Below are 13 crystals of three elements. For each, the table gives shear modulus and elastic constant C44, calculated with CHGNet 0.3.0 in the chgnet package.

| crystal | structure | shear modulus (GPa) | C44 (GPa) |
|---|---|---|---|
| Sr3BiP | Pm-3m | 8.0 | 2.9 |
| Sr3BiAs | Pm-3m | 10.1 | 3.9 |
| Cs2NiF6 | Fm-3m | 3.4 | 5.0 |
| MoTeS | F-43m | 3.2 | 5.9 |
| ScNiSb | half-Heusler | 7.5 | 7.4 |
| CrSO6 | P4/mmm | 59.1 | 17.6 |
| TaSbO5 | I4mm | 45.9 | 18.4 |
| ScIn3N4 | R3m | 24.4 | 18.5 |
| GaIn3N4 | R3m | 27.2 | 21.9 |
| HfSO | P2_13 | 20.4 | 33.5 |
| In2MoO6 | P4_2/mnm | 41.8 | 36.8 |
| NiBiO3 | R3m | 41.4 | 37.7 |
| LiTiO2 | P4/mmm | 54.3 | 69.9 |

Crystals with a higher shear modulus mostly have a higher elastic constant C44 as well. The trend is not strict. Take CrSO6 and HfSO. CrSO6 has the higher shear modulus, 59.1 GPa against 20.4 GPa. But its elastic constant C44 is lower, 17.6 GPa against 33.5 GPa. The 6 crystals that contain oxygen have a mean shear modulus of 43.8 GPa. The others average 12.0 GPa.